A table of density of states near the Fermi level and formation energy for crystals of space group Cmmm

For 14 crystals of space group Cmmm, the table gives the density of states near the Fermi level and formation energy. These are calculated values, obtained with LDA in VASP.

| crystal | DOS within 0.2 eV of the Fermi level (states/eV per atom) | formation energy (eV/atom) |
|---|---|---|
| In2AgSn | 0.5 | 0.0795 |
| Al4Ni3Pt | 0.4 | -0.7738 |
| TaAl2 | 0.4 | -0.2349 |
| Ag3Pt | 0.3 | -0.0107 |
| WSiO4 | 0.2 | -2.6679 |
| FeCo | 1.2 | 0.0622 |
| TiIrO4 | 0.4 | -2.2592 |
| GaMoO4 | 0.2 | -2.2842 |
| TaNb | 1.4 | 0.0006 |
| Ti4CN3 | 0.4 | -1.8848 |
| VCoSe4 | 0.8 | -0.3791 |
| Al2W | 0.6 | 0.0219 |
| NaSrTa2O6 | 0.2 | -3.1771 |
| CuRuMo2 | 0.7 | 0.1494 |

If you sort the crystals by formation energy, the density of states near the Fermi level mostly increases along with it, though a few crystals break the pattern. Compare In2AgSn and TaNb. The formation energy is higher for In2AgSn (0.0795 eV/atom against 0.0006 eV/atom), but the density of states near the Fermi level of In2AgSn is lower (0.5 states/eV per atom against 1.4 states/eV per atom), contrary to the trend. The 4 crystals that contain oxygen have a mean formation energy of -2.5971 eV/atom, and the others one of -0.2970 eV/atom.